The table below lists the defect formation energy and density of states near the Fermi level of 7 boron interstitials, calculated with r2SCAN in VASP.

| crystal | crystal structure | defect | defect formation energy (eV) | DOS within 0.4 eV of the Fermi level (states/eV per atom) |
|---|---|---|---|---|
| ZrTa2C3 | Immm | B interstitial, cell of 31 atoms | 3.35 | 0.2 |
| ZrNb3B8 | P6/mmm | B interstitial, cell of 25 atoms | 6.21 | 0.3 |
| HfAl2 | P6_3/mmc | B interstitial, cell of 37 atoms | 2.37 | 0.3 |
| Sc2AlSi2 | P4/mbm | B interstitial, cell of 31 atoms | 1.00 | 0.4 |
| ThLuAl6 | P-6m2 | B interstitial, cell of 25 atoms | 1.22 | 0.4 |
| TaNbMo2C2 | P3m1 | B interstitial, cell of 25 atoms | 0.33 | 0.4 |
| Ti6NO2 | P-31m | B interstitial, cell of 28 atoms | −0.41 | 0.5 |

The data indicate an inverse tendency: where the density of states near the Fermi level is higher, the defect formation energy is mostly lower. Not all crystals follow this pattern. The density of states near the Fermi level is higher for the B interstitial in ZrNb3B8 (0.3 states/eV per atom) than for the B interstitial in ZrTa2C3 (0.2 states/eV per atom), whereas the defect formation energy of the B interstitial in ZrNb3B8 (6.21 eV) is higher than that of the B interstitial in ZrTa2C3 (3.35 eV). Of all entries, the B interstitial in ZrNb3B8 shows the highest defect formation energy, 6.21 eV, and the B interstitial in Ti6NO2 the lowest, −0.41 eV. Each defect is taken to be neutral, and the energies refer to atoms added or removed by exchange with the pure elements.